**Calculated values of density of states near the Fermi level and volume per atom, crystals that contain titanium**

The following 11 crystals that contain titanium were calculated with PBEsol in Quantum ESPRESSO. The table gives their density of states near the Fermi level and volume per atom.

| crystal | structure | DOS within 0.2 eV of the Fermi level (states/eV per atom) | volume per atom (Å³) |
|---|---|---|---|
| Ti3NbN4 | Pm-3m | 0.420 | 9.6 |
| HfTi2CN2 | I4/mmm | 0.365 | 10.4 |
| TiTaSi2C4 | P3m1 | 0.297 | 11.9 |
| HfTi3CN | Amm2 | 0.563 | 13.2 |
| TiVS2 | Pmc2_1 | 0.597 | 13.8 |
| TiTaSi4 | Amm2 | 0.436 | 14.2 |
| TiRu | Imma | 0.761 | 14.3 |
| ZrTi2NiSi4 | Pmm2 | 0.664 | 14.5 |
| Ti2NbRu3 | P4/mmm | 0.558 | 14.5 |
| TiNbMo2 | Cmmm | 1.050 | 15.9 |
| CsTiBr3 | P6_3/mmc | 0.579 | 29.9 |

Across the table, TiNbMo2 is at the top end of the density of states near the Fermi level range with 1.050 states/eV per atom, and TiTaSi2C4 is at the bottom end with 0.297 states/eV per atom. Crystals with a larger volume per atom tend to have a higher density of states near the Fermi level as well, though not without exception. The tendency does not hold for Ti2NbRu3 and TiVS2. Although Ti2NbRu3 has a larger volume per atom (14.5 Å³ against 13.8 Å³), its density of states near the Fermi level is lower (0.558 states/eV per atom against 0.597 states/eV per atom). CsTiBr3 and TiRu also run against the tendency. The volume per atom of CsTiBr3 is larger, at 29.9 Å³ compared with 14.3 Å³, but its density of states near the Fermi level, 0.579 states/eV per atom, is lower than that of TiRu (0.761 states/eV per atom). A close match in volume per atom (14.2 Å³ for TiTaSi4, 14.3 Å³ for TiRu) does not carry over to density of states near the Fermi level, which is 0.436 states/eV per atom for TiTaSi4 and 0.761 states/eV per atom for TiRu.